### Calculated band gaps for crystals that contain oxygen

For this comparison I took 15 crystals that contain oxygen and calculated their band gaps with PBE+D2, using Quantum ESPRESSO 7.5. The structures themselves come from an earlier relaxation with PBE. Unlike the other values, the mean atomic mass comes straight from the chemical formula.

```
crystal	structure	mean atomic mass (u)	band gap (eV)
Mg2Zn5O7	R3m	34.82	1.1
SiO2	C2	20.03	5.7
SnO2	Pa-3	50.24	0.6
VO2	P4_2/mnm	27.65	0.0
Mg3Zn2O5	Immm	28.37	2.5
KLiNb2O6	R3	32.78	4.0
Zr2SiGeO8	I-4	34.26	4.0
ZrSiO4	F-43m	30.55	4.9
KNbO3	R3m	36.00	2.5
GaIn3O6	R3	51.02	1.1
AlInO3	P6_3/mmc	37.96	2.2
GeO2	P6_222	34.88	3.0
Si2N2O	Cmc2_1	20.04	4.9
SiO2	rutile	20.03	5.1
NbCuO3	C2/m	40.89	1.0
```

Of all the crystals in the table, SiO2 (C2) has the largest band gap, 5.7 eV. The smallest band gap, 0.0 eV, belongs to VO2. The mean atomic mass and the band gap largely move against each other: the higher the one, the smaller the other, as a rule. KNbO3 and VO2 break the pattern. With 36.00 u, KNbO3 has the higher mean atomic mass (against 27.65 u for VO2), while its band gap of 2.5 eV is larger than the 0.0 eV of VO2. Mg2Zn5O7 and Zr2SiGeO8 have almost the same mean atomic mass, 34.82 u and 34.26 u, but clearly different band gaps: 1.1 eV and 4.0 eV.